The table lists the mean nearest-neighbour distance and work function of 17 films with (110) faces. The values were calculated with PBEsol in the unnamed plane-wave code.

| crystal | crystal structure | film | mean nearest-neighbour distance (Å) | work function (eV) |
|---|---|---|---|---|
| Y4TaN5(110) | I4 | 21.1 Å | 2.2142 | 2.22 |
| La2GaIn(110) | P4/mmm | 5.4 Å | 3.2412 | 2.89 |
| Th(110) | fcc | 5.3 Å | 3.3947 | 3.20 |
| Zr6AsP2N3(110) | – | 8 Å, P at the surface | 2.3340 | 3.39 |
| Zr2AsN(110) | P4/mmm | 7.6 Å | 2.3395 | 3.59 |
| Hf2Au(110) | I4/mmm | 9.1 Å | 2.8539 | 3.94 |
| CuSn4(110) | – | 8 Å, Sn at the surface | 2.6532 | 4.11 |
| Ti2CuAg(110) | P4mm | 6.7 Å | 2.6065 | 4.33 |
| Ti2FeCo(110) | – | 8 Å, Co at the surface | 2.4540 | 4.43 |
| ZnCuO2(110) | Pmma | 6.0 Å | 1.8848 | 4.52 |
| Al5GaPd6(110) | – | 10 Å, Ga at the surface | 2.5258 | 4.71 |
| Al2CoCu(110) | P4/mmm | 4.0 Å | 2.4709 | 4.76 |
| Al2CuRu(110) | P4/mmm | 4.3 Å | 2.5394 | 4.78 |
| Zn2NiPt(110) | Pmmm | 4.3 Å | 2.4820 | 4.79 |
| Ti4Al6Ni5Ru5(110) | – | 10 Å, Ti at the surface | 2.4864 | 4.81 |
| AlCo(110) | CsCl type | 12.0 Å | 2.4145 | 4.97 |
| NiCu(110) | P4/mmm | 15.7 Å | 2.4465 | 5.02 |

Knowing the work function of a crystal in this table says little about its mean nearest-neighbour distance. The table holds 3 crystals that contain nitrogen. The mean work function is 3.07 eV for these and 4.38 eV for the rest. The work function ranges from 2.22 eV for Y4TaN5(110) to 5.02 eV for NiCu(110).